Calculations with r2SCAN+D3(BJ) in VASP supplied the minimum direct gaps for the 8 crystals of space group P6_3mc listed here. The crystal structures used here had previously been relaxed with PBE+D3(BJ). Mean atomic masses follow from the chemical formulas and are therefore not computed quantities.

| crystal | minimum direct gap (eV) | mean atomic mass (u) |
|---|---|---|
| HgPbTeSe | 0.7 | 154 |
| BiTeCl | 1.5 | 124 |
| SnSe2 | 0.8 | 92 |
| GaSe | 1.3 | 74 |
| GaInSeS | 1.0 | 74 |
| SnS2 | 1.7 | 61 |
| GaS | 2.0 | 51 |
| AlGaBN3 | 1.9 | 25 |

As a rule, though not without exceptions, the mean atomic mass falls as the minimum direct gap rises. One departure from the rule concerns BiTeCl and GaInSeS. Although BiTeCl has the larger minimum direct gap (1.5 eV, compared with 1.0 eV), its mean atomic mass of 124 u is higher than the 74 u of GaInSeS. For the 4 members of the table that contain selenium, the mean minimum direct gap comes to 0.9 eV. The other crystals reach a mean of 1.8 eV. The largest minimum direct gap in the table belongs to GaS (2.0 eV), the smallest to HgPbTeSe (0.7 eV).